## Crystals of space group Pm-3m that contain gallium: lattice parameter a and density

This page collects the calculated lattice parameter a and density of 6 crystals of space group Pm-3m that contain gallium, obtained with PBEsol in CP2K 2026.2. Mean atomic mass is fixed by the formula and is not a result of the calculations.

| crystal | a (Å) | density (g/cm³) | mean atomic mass (u) |
|---|---|---|---|
| LaGa6 | 5.8314 | 4.67 | 80 |
| Ba3GaO | 5.4299 | 5.16 | 100 |
| Sr3GaO | 5.1134 | 4.33 | 70 |
| Ca3GaO | 4.7686 | 3.15 | 41 |
| GaAl3N4 | 4.1138 | 4.93 | 26 |
| GaFe3C | 3.7277 | 7.99 | 50 |

The largest lattice parameter a belongs to LaGa6 at 5.8314 Å, the smallest lattice parameter a to GaFe3C at 3.7277 Å. Lattice parameter a and mean atomic mass mostly rise together: a larger lattice parameter a usually means a higher mean atomic mass. LaGa6 goes against this: its lattice parameter a is larger than that of Ba3GaO (5.8314 Å against 5.4299 Å), yet its mean atomic mass is lower (80 u against 100 u). With one element replaced by the next in its group, the lattice parameter a goes up each time: Ca3GaO 4.7686 Å, Sr3GaO 5.1134 Å, Ba3GaO 5.4299 Å.